We calculate the bulk modulus, Young's modulus and density of 8 crystals of space group C222 with MACE-MPA-0, using MACE, and collect the results in the table below. Note the difference in origin: the calculations give the other values, while the formula gives the mean atomic mass.

```
crystal     bulk modulus (GPa)  Young's modulus (GPa)  density (g/cm³)  mean atomic mass (u)
In4AuPdSb4                  49                     29            8.024                   125
In8AgAu                     40                     14            7.886                   122
Cd6TeSeS4                   45                     38            4.906                    84
Al8NiRhIr2                  71                    141            6.624                    63
Al8Cu3Ru                   119                    119            4.641                    42
Ti2NbVSi8                  163                    281            4.625                    39
Ti8C3N                     167                    240            4.538                    36
Mg12Co5Ni                   63                     66            3.457                    36
```

Sort the table by density, and the mean atomic mass mostly increases along with it. The tendency breaks for Al8NiRhIr2 and Cd6TeSeS4. With 6.624 g/cm³ against 4.906 g/cm³, the density of Al8NiRhIr2 is higher, yet its mean atomic mass (63 u) is lower than that of Cd6TeSeS4 (84 u). The volume per atom decides the comparison here. It reaches 28.5 Å³ in Cd6TeSeS4 but only 15.9 Å³ in Al8NiRhIr2, so Cd6TeSeS4 ends up less dense even with its heavier atoms. In4AuPdSb4 has the highest density in the table, 8.024 g/cm³, and Mg12Co5Ni has the lowest, 3.457 g/cm³.